Crystals of space group P4_2/mmc: calculated mean nearest-neighbour distance and density of states near the Fermi level

This table contains 8 crystals of space group P4_2/mmc. Their mean nearest-neighbour distance and density of states near the Fermi level were computed in the unnamed plane-wave code with PBEsol. The mean atomic mass in the table is not a result of the calculations but follows from the formula.

| crystal | mean nearest-neighbour distance (Å) | DOS within 0.2 eV of the Fermi level (states/eV per atom) | mean atomic mass (u) |
|---|---|---|---|
| ReW3 | 2.5712 | 0.732 | 184.4 |
| Ta2AlW | 2.6072 | 1.164 | 143.2 |
| KPbAs | 2.9629 | 0.580 | 107.1 |
| SnSe | 2.7851 | 0.553 | 98.8 |
| CuS | 2.2662 | 0.373 | 47.8 |
| ZrH | 2.0254 | 0.542 | 46.1 |
| TiH | 1.8497 | 0.555 | 24.4 |
| LiO | 1.8941 | 0.425 | 11.5 |

- Crystals with a larger mean nearest-neighbour distance tend to have a higher mean atomic mass as well.
- One exception is given by KPbAs, whose mean nearest-neighbour distance (2.9629 Å) is larger than that of ReW3 (2.5712 Å) while its mean atomic mass (107.1 u) is lower than that of ReW3 (184.4 u).
- The smallest mean nearest-neighbour distance was calculated for TiH and the largest for KPbAs, with values of 1.8497 Å and 2.9629 Å respectively.